Progress table: gap between filled and empty levels, change in volume per atom and distance to the site's neighbours of point defects in crystals that contain carbon

This report covers 10 point defects in crystals that contain carbon. For each of them I calculated the gap between filled and empty levels, change in volume per atom and distance to the site's neighbours with r2SCAN+rVV10 in the unnamed plane-wave code, and the table gives the values.

| crystal | crystal structure | defect | gap between filled and empty levels (eV) | change in volume (%) | mean distance to neighbours (Å) |
|---|---|---|---|---|---|
| HgCN2 | P2_1/c | Au-doped, cell of 32 atoms | 0.000 | 0.317 | 1.98 |
| ZnCN2 | I-42d | As-doped, cell of 32 atoms | 2.998 | 5.349 | 1.79 |
| CaCO3 | R-3c | Cl-doped, cell of 40 atoms | 2.246 | 4.112 | 2.40 |
| C | Fmmm | B-doped, cell of 48 atoms | 0.000 | 1.161 | 1.48 |
| Al6C3N2 | R-3m | Ga-doped, cell of 44 atoms | 0.026 | 0.242 | 1.93 |
| RbCOF3 | P2_1/c | N-doped, cell of 24 atoms | 1.679 | 1.129 | 1.30 |
| Sc4C3 | I-43d | Mn-doped, cell of 28 atoms | 0.000 | -1.117 | 2.01 |
| CuCSN | R3m | B-doped, cell of 52 atoms | 0.000 | -0.265 | 1.26 |
| Al4CO4 | Cmc2_1 | 3.12% Pb | 1.061 | 1.271 | 2.25 |
| AgBC4N4 | P-43m | Al-doped, cell of 40 atoms | 4.255 | 5.437 | 1.95 |

As far as I can see, the gap between filled and empty levels tends to follow the change in volume per atom: where the change in volume per atom is larger, the gap between filled and empty levels is usually larger too. The trend fails for B-doped C and Ga-doped Al6C3N2. B-doped C leads in change in volume per atom, 1.161 % to 0.242 %, and yet its gap between filled and empty levels of 0.000 eV is smaller than the 0.026 eV of Ga-doped Al6C3N2. Al-doped AgBC4N4 comes out with the largest change in volume per atom in the table, 5.437 %, while the smallest change in volume per atom, -1.117 %, belongs to Mn-doped Sc4C3.